### Calculated formation energy, effective electron mass and band gap across crystals that contain indium

For 12 crystals that contain indium, the table gives the formation energy, effective electron mass and band gap that GPAW yields at the r2SCAN level.

```
crystal            formation energy (eV/atom)  electron mass (mₑ)  band gap (eV)
Ga4InAs5 (I-4)                         -0.440               0.042          0.744
AlIn4As4P (Cm)                         -0.440               0.049          0.620
Al5InSb5As (Cm)                        -0.311               0.126          0.979
ZnIn2Se4 (I-4)                         -0.759               0.147          1.495
GaIn3Cd2S8 (C2)                        -0.780               0.224          1.377
LiInSe2 (Pna2_1)                       -1.047               0.255          2.159
AlInO3 (R3c)                           -2.499               0.312          3.153
Sc3InB2N6 (C2)                         -0.875               0.438          0.931
Cs2InAgF6 (Fm-3m)                      -2.632               0.448          2.664
GaInCu2O4 (P-3m1)                      -1.357               0.468          0.776
AlInCu2O4 (P2/m)                       -1.718               0.574          1.388
Na3InF6 (Fm-3m)                        -2.802               0.579          5.702
```

At 5.702 eV, the band gap of Na3InF6 exceeds that of every other crystal here, and at 0.620 eV, the band gap of AlIn4As4P falls below all the rest. A higher formation energy tends to go with a smaller band gap in this set. An exception is ZnIn2Se4, whose formation energy of -0.759 eV/atom is higher than that of GaInCu2O4 (-1.357 eV/atom), while its band gap, 1.495 eV, is larger than that of GaInCu2O4, 0.776 eV. The 3 crystals that contain arsenic have a mean band gap of 0.781 eV, the others one of 2.183 eV.